Calculations with PET-OMat-S in UPET 0.3.1 were made for 6 crystals of three elements, and the elastic constant C33 and maximum zone-centre phonon frequency without LO shift obtained from them are listed below.

| crystal | structure | C33 (GPa) | max. phonon at Γ, no LO shift (cm⁻¹) |
|---|---|---|---|
| ZrTa2N3 | P-6 | 575.4 | 675.54 |
| NbGe2B | R3m | 138.4 | 492.49 |
| Al3CoIr4 | P3m1 | 416.8 | 380.96 |
| CoPt3Si8 | R-3m | 204.1 | 378.78 |
| Ga4CuIr | I422 | 182.1 | 251.71 |
| K5CuSe3 | P-62m | 27.2 | 173.48 |

The elastic constant C33 ranged from 27.2 GPa for K5CuSe3 to 575.4 GPa for ZrTa2N3. The maximum zone-centre phonon frequency without LO shift and the elastic constant C33 went largely together: a higher maximum zone-centre phonon frequency without LO shift usually came with a higher elastic constant C33. This did not hold for NbGe2B and CoPt3Si8. The maximum zone-centre phonon frequency without LO shift of NbGe2B was higher (492.49 cm⁻¹ against 378.78 cm⁻¹), while its elastic constant C33 was lower (138.4 GPa against 204.1 GPa).